# Calculated density and volume per atom of crystals that contain molybdenum

Below are the density and volume per atom of 9 crystals that contain molybdenum, as calculated using PBE+D3(BJ) in the unnamed code.

<table>
<tr><th>crystal</th><th>structure</th><th>density (g/cm³)</th><th>volume per atom (Å³)</th></tr>
<tr><td>NbWMo2S8</td><td>Imm2</td><td>5.701</td><td>17.60</td></tr>
<tr><td>TaMo3S8</td><td>P-6m2</td><td>5.680</td><td>17.67</td></tr>
<tr><td>W3MoSe6S2</td><td>P3m1</td><td>8.555</td><td>19.17</td></tr>
<tr><td>W3MoSe8</td><td>Pmm2</td><td>8.930</td><td>19.82</td></tr>
<tr><td>VMoTe2SeS</td><td>P3m1</td><td>6.799</td><td>20.89</td></tr>
<tr><td>TaMo2SnSe8</td><td>P-6m2</td><td>7.280</td><td>21.35</td></tr>
<tr><td>MoTeSe</td><td>P2_1/m</td><td>7.483</td><td>22.38</td></tr>
<tr><td>TiMoTe2Se2</td><td>P3m1</td><td>6.804</td><td>22.66</td></tr>
<tr><td>CrMoS6</td><td>Pm</td><td>2.874</td><td>24.58</td></tr>
</table>

At the top of the range for volume per atom is CrMoS6, with 24.58 Å³. At the bottom is NbWMo2S8, with 17.60 Å³. The density and the volume per atom do not appear to be related in any consistent way here. Mean atomic mass in u, divided by volume per atom in Å³ and multiplied by 1.6605, gives the density in g/cm³.